The change in volume per atom and distance to the site's neighbours of point defects in crystals that contain arsenic, as calculated

Below are the change in volume per atom and distance to the site's neighbours of 10 point defects in crystals that contain arsenic, all calculated with GFN1-xTB in tblite.

```
crystal       crystal structure                                                               defect  change in volume (%)  mean distance to neighbours (Å)
Al3As2P                   I-4m2                                            N-doped, cell of 30 atoms                -3.701                           2.0419
Ga3InAs4                   P3m1                                            P-doped, cell of 48 atoms                -0.243                           2.4504
Ga5SbAs4                     Cm                                            P-doped, cell of 30 atoms                -0.579                           2.4543
Al2Ga3SbAs4                 R3m                                           Ge-doped, cell of 30 atoms                 0.507                           2.5183
AlGa4InAs2P4                 Cm                                           Se-doped, cell of 36 atoms                 1.675                           2.5414
Al2In3AsP4                   Cm                                           Hg-doped, cell of 30 atoms                -0.250                           2.6139
Al5Ga3AsP7                  R3m                                           Sn-doped, cell of 48 atoms                 0.764                           2.6249
Al4AsP3                    Amm2  Cd-doped, −1.2% biaxial strain in the (001) plane, cell of 32 atoms                 1.843                           2.6645
GaAlAs2                   I-4m2                                           Hg-doped, cell of 32 atoms                 1.888                           2.6680
AlGa4As5                    R3m                                           Sn-doped, cell of 40 atoms                 1.069                           2.6991
```

Hg-doped GaAlAs2 has the largest change in volume per atom in the table, at 1.888 %, and N-doped Al3As2P the smallest, at -3.701 %. There is a tendency for a larger distance to the site's neighbours to come with a larger change in volume per atom. Hg-doped Al2In3AsP4 and Ge-doped Al2Ga3SbAs4 go the other way. The distance to the site's neighbours is 2.6139 Å for Hg-doped Al2In3AsP4 and 2.5183 Å for Ge-doped Al2Ga3SbAs4, so larger for Hg-doped Al2In3AsP4, but the change in volume per atom of Hg-doped Al2In3AsP4 is smaller, -0.250 % against 0.507 %. Taking the 7 crystals that contain gallium, the mean change in volume per atom is 0.726 %, against -0.703 % for the rest.